Calculated values (LDA, Quantum ESPRESSO) of the lattice parameter b, lattice parameter a, density of states near the Fermi level and density for 6 crystals of space group Amm2 that contain nitrogen follow.

```
crystal     b (Å)  a (Å)  DOS within 0.2 eV of the Fermi level (states/eV per atom)  density (g/cm³)
Ta2WCN2     9.048   2.86                                                        0.1           14.723
Ta2MoCN2    9.036   2.86                                                        0.2           12.552
Ta2NbCN2    9.094   2.88                                                        0.2           12.180
Ta2VCN2     8.906   2.86                                                        0.2           11.721
TiTa2CN2    9.114   2.89                                                        0.5           11.262
Ga3InAs2N2  7.068   3.69                                                        0.2            6.111
```

On the whole, as density rises, lattice parameter a falls, with some departures. The tendency fails for Ta2NbCN2 and Ta2VCN2. Although Ta2NbCN2 has the higher density (12.180 g/cm³ against 11.721 g/cm³), its lattice parameter a is larger (2.88 Å against 2.86 Å).